# Calculated defect formation energy and outward shift of the neighbours of point defects in crystals that contain scandium

The following values are calculated, not measured: defect formation energy and outward shift of the neighbours for 9 point defects in crystals that contain scandium, obtained with PBE+D3(BJ) in VASP 6.6.1.

| crystal | crystal structure | defect | defect formation energy (eV) | mean outward shift of neighbours (Å) |
|---|---|---|---|---|
| ScSbTeSe2 | R3m | Se-on-Te antisite (next to 3 Sb), cell of 30 atoms | -0.27 | -0.04 |
| ScNbSe2S2 | P3m1 | S-on-Se antisite (next to 3 Sc), cell of 24 atoms | -0.13 | -0.04 |
| LiScS2 | P3m1 | Sc-on-Li antisite (4-fold site), cell of 36 atoms | 0.64 | 0.06 |
| Sc3Se3N | P-62m | Sc-on-Se antisite, cell of 28 atoms | 1.44 | 0.14 |
| ScSb3Te4Se2 | Pm | Te vacancy (site 2 of 4), cell of 29 atoms | 1.85 | -0.15 |
| ScSb3Te2Se4 | R3m | Se vacancy (next to 3 Sb and 3 Sc), cell of 29 atoms | 2.59 | 0.00 |
| Sc2Te3 | R-3m | Te vacancy (3-fold site), cell of 34 atoms | 3.10 | 0.21 |
| ScSb3Te6 | R3m | Te vacancy (site 3 of 6), cell of 29 atoms | 3.37 | 0.29 |
| ScSbTe2Se | R3m | Se vacancy, cell of 34 atoms | 4.05 | 0.14 |

Crystals with a higher defect formation energy tend to have a larger outward shift of the neighbours as well, although the trend is not strict. This does not hold for the Te vacancy in ScSb3Te4Se2 and the Sc-on-Li antisite in LiScS2. Although the defect formation energy of the Te vacancy in ScSb3Te4Se2 is higher (1.85 eV compared with 0.64 eV), its outward shift of the neighbours is smaller (-0.15 Å compared with 0.06 Å). Of the crystals listed, the Te vacancy in ScSb3Te6 has the largest outward shift of the neighbours, at 0.29 Å, while the Te vacancy in ScSb3Te4Se2 has the smallest, at -0.15 Å. The 6 crystals that contain selenium have a mean outward shift of the neighbours of 0.01 Å, against 0.19 Å for the others. All defects considered are neutral. Their energies are given for atoms exchanged with the pure elements.